## Films with (101) faces: mean nearest-neighbour distance and surface energy

For 9 films with (101) faces, the mean nearest-neighbour distance and surface energy were computed at the MACE-MPA-0 level with MACE. The results are collected in the table.

| crystal | crystal structure | film | mean nearest-neighbour distance (Å) | surface energy (J/m²) |
|---|---|---|---|---|
| CoPtSi4(101) | P4/mmm | 9.6 Å | 2.341 | 1.20 |
| BeO(101) | P4_2/mnm | 11.6 Å | 1.582 | 1.76 |
| Na2Zn(101) | I4/mcm | 6.7 Å | 2.947 | 0.25 |
| Gd2BiO2(101) | I4/mmm | 3.7 Å | 2.399 | 0.83 |
| CoPt(101) | P4/mmm | 13.1 Å | 2.570 | 1.84 |
| CoSn2(101) | I4/mcm | 6.1 Å | 2.623 | 0.80 |
| CaWO4(101) | I4_1/a | 14.2 Å | 1.919 | 0.64 |
| CuO(101) | P4_2/mmc | 7.6 Å | 1.880 | 0.53 |
| CsFe2As2(101) | I4/mmm | 10.8 Å | 2.565 | 0.61 |

No clear relation between the surface energy and the mean nearest-neighbour distance is apparent in this table.